Lattice parameter b and density in a set of crystals of space group P2 that contain silicon

The table below lists the lattice parameter b and density of 16 crystals of space group P2 that contain silicon, all calculated with PBEsol in Quantum ESPRESSO 7.5.

| crystal | b (Å) | density (g/cm³) |
|---|---|---|
| SnSiO4 | 5.265 | 4.182 |
| TiSiO4 | 5.326 | 2.440 |
| SiGe2SnO8 | 5.362 | 6.124 |
| TiSiCO6 | 5.533 | 2.544 |
| ZrSiO4 | 5.793 | 3.014 |
| ZrSiGeO6 | 6.127 | 2.912 |
| ZrHfSiO6 | 6.391 | 3.502 |
| ZrTiV4Si12 | 6.430 | 4.714 |
| TiTaVSi6 | 6.469 | 6.111 |
| TiNbWSi6 | 6.491 | 6.597 |
| ZrTaVSi6 | 6.569 | 6.330 |
| ZrTiWSi6 | 6.572 | 6.315 |
| ZrTaMoSi6 | 6.579 | 6.828 |
| ZrTiTa4Si12 | 6.602 | 7.639 |
| ZrTiNb4Si12 | 6.610 | 5.371 |
| ZrTaNbSi6 | 6.657 | 6.611 |

The lattice parameter b ranges from 5.265 Å for SnSiO4 up to 6.657 Å for ZrTaNbSi6. Crystals with a higher density mostly also have a larger lattice parameter b. TiNbWSi6 and ZrTiNb4Si12 depart from this pattern. The density is higher for TiNbWSi6 (6.597 g/cm³) than for ZrTiNb4Si12 (5.371 g/cm³), yet the lattice parameter b of TiNbWSi6, at 6.491 Å, is smaller than the 6.610 Å found for ZrTiNb4Si12. On average, the lattice parameter b is 5.685 Å for the 7 crystals that contain oxygen and 6.553 Å for the rest.